A survey of Fermi velocity, mean nearest-neighbour distance and minimum optical phonon frequency in crystals that contain indium

Calculations with PBEsol in the unnamed code supplied the Fermi velocity, mean nearest-neighbour distance and minimum optical phonon frequency for the 9 crystals that contain indium listed here. No calculation was needed for the mean atomic mass, which is fixed by the composition of each crystal.

```
crystal    structure  mean Fermi velocity (×10⁵ m/s)  mean nearest-neighbour distance (Å)  min. optical phonon at Γ (cm⁻¹)  mean atomic mass (u)
InNi2Ag        F-43m                            5.59                                2.646                           137.05                    85
Ti2InCu       I4/mmm                            3.40                                2.790                           129.21                    69
InCu3     Cu3Au type                           11.27                                2.680                           113.45                    76
ScInPdPt       F-43m                            6.66                                2.811                            84.42                   115
In2SbP          R-3m                            8.10                                2.809                            78.74                    96
GaInAsN         Pmm2                            5.28                                2.174                            77.31                    68
AgInTe2         R-3m                            6.47                                2.938                            56.04                   119
InAu3     Cu3Au type                           11.61                                2.938                            54.64                   176
InCuO2           R3m                            1.92                                2.049                            53.77                    53
```

A higher mean atomic mass usually goes along with a higher Fermi velocity, although the pattern is not strict. The tendency does not hold everywhere. For AgInTe2, the mean atomic mass is 119 u, above the 76 u of InCu3, but the Fermi velocity of AgInTe2, 6.47 ×10⁵ m/s, is lower than that of InCu3, 11.27 ×10⁵ m/s. The highest Fermi velocity in the table belongs to InAu3 (11.61 ×10⁵ m/s), the lowest to InCuO2 (1.92 ×10⁵ m/s).